Summary of effective hole mass, effective electron mass and minimum direct gap for crystals of space group P6_3mc

The table below lists the effective hole mass, effective electron mass and minimum direct gap of 12 crystals of space group P6_3mc, as calculated with r2SCAN in GPAW. The mean atomic mass is included for reference. It is determined by the formula, not by the calculations.

```
crystal,mean atomic mass (u),hole mass (mₑ),electron mass (mₑ),minimum direct gap (eV)
ZnS,48.72,0.439,0.2,2.8
Al2BN3,17.80,0.834,0.5,5.2
K6ZnSe4,55.99,1.170,0.3,2.1
MgZn2O3,33.84,1.061,0.3,1.9
AlGa2N3,34.74,0.618,0.2,3.0
MgHgSe2,95.71,0.237,0.1,0.7
In2BN3,47.08,0.243,0.1,0.7
ZnHgS2,82.52,0.297,0.1,0.8
CdPbSe2,119.39,1.255,0.3,1.6
Na6ZnS4,30.14,0.815,0.3,2.7
CdPbSeS,107.66,1.073,0.3,1.6
CdS,72.23,0.370,0.2,1.6
```

As a rule, though not without exceptions, the crystals with the larger effective electron mass are also those with the larger effective hole mass. The tendency is not followed by Al2BN3 and K6ZnSe4. Here Al2BN3 has the larger effective electron mass, 0.5 mₑ compared with 0.3 mₑ, while its effective hole mass of 0.834 mₑ is smaller than the value of 1.170 mₑ for K6ZnSe4.